## Computed density, lattice parameter a and band gap for crystals of space group P3m1 that contain selenium

The values in the table below are the density, lattice parameter a and band gap of 10 crystals of space group P3m1 that contain selenium, calculated with optB88-vdW using VASP. The mean atomic mass follows from the formula of each crystal and is not one of the calculated results.

| crystal | density (g/cm³) | mean atomic mass (u) | a (Å) | band gap (eV) |
|---|---|---|---|---|
| W2SeS3 | 7.9 | 90.5 | 3.224 | 0.9 |
| Mo2SeS3 | 5.4 | 61.2 | 3.224 | 0.7 |
| SnSeS | 5.1 | 76.6 | 3.799 | 0.7 |
| Ge5SnTeSe5 | 5.5 | 83.7 | 4.087 | 0.5 |
| MoSeS | 5.8 | 69.0 | 3.259 | 0.2 |
| InAuSe2 | 6.7 | 117.4 | 4.372 | 0.0 |
| Zn5SnTeSe5 | 5.2 | 80.7 | 4.099 | 0.0 |
| Hg3Te2Se | 7.5 | 156.0 | 4.609 | 0.0 |
| MoSnSeS3 | 5.0 | 65.0 | 3.548 | 0.0 |
| GeSeS | 4.6 | 61.2 | 3.567 | 0.0 |

The mean atomic mass follows the density fairly well, in the sense that crystals whose density is higher mostly have a higher mean atomic mass too. Mo2SeS3 and SnSeS go against the trend. With a density of 5.4 g/cm³, Mo2SeS3 lies above SnSeS at 5.1 g/cm³, while its mean atomic mass is lower, at 61.2 u against 76.6 u.

Density is the mean atomic mass divided by the volume per atom, so the heavier atoms of SnSeS are outweighed by the room they take up, 25.04 Å³ per atom against 18.94 Å³ for Mo2SeS3. That is why SnSeS ends up the less dense of the two. The density ranges from 4.6 g/cm³ for GeSeS up to 7.9 g/cm³ for W2SeS3. Among the crystals that contain tin, of which there are 4, the mean density comes to 5.2 g/cm³. The other crystals have a mean of 6.3 g/cm³.